### Band gaps of crystals that contain sulfur

This table covers 7 crystals that contain sulfur. The columns give band gaps, calculated with PBEsol+U in SIESTA. The structures used here come from a relaxation with PBE. That step came first. The mean atomic mass follows directly from the formula. It was not calculated.

\begin{tabular}{lrrr}
\hline
crystal & structure & mean atomic mass (u) & band gap (eV) \\
\hline
Na2H2SO & Pm & 16 & 2.8 \\
MgSO4 & Cmcm & 20 & 5.4 \\
MgFeS2O8 & C2/m & 23 & 3.0 \\
Cu2H2SO & Pm & 30 & 0.4 \\
Li2H2SO & Pm & 11 & 3.0 \\
MgFeS2O8 & Amm2 & 23 & 2.8 \\
FeSO4 & Cmcm & 25 & 2.6 \\
\hline
\end{tabular}

Sorted by band gap, the crystals show a mostly falling mean atomic mass. A crystal with a larger band gap usually has a lower mean atomic mass. MgFeS2O8 (C2/m) and Na2H2SO break the trend. The band gap is larger for MgFeS2O8 (C2/m) (3.0 eV) than for Na2H2SO (2.8 eV). The mean atomic mass is higher for MgFeS2O8 (C2/m) (23 u) than for Na2H2SO (16 u). The band gap is largest for MgSO4 (5.4 eV) and smallest for Cu2H2SO (0.4 eV).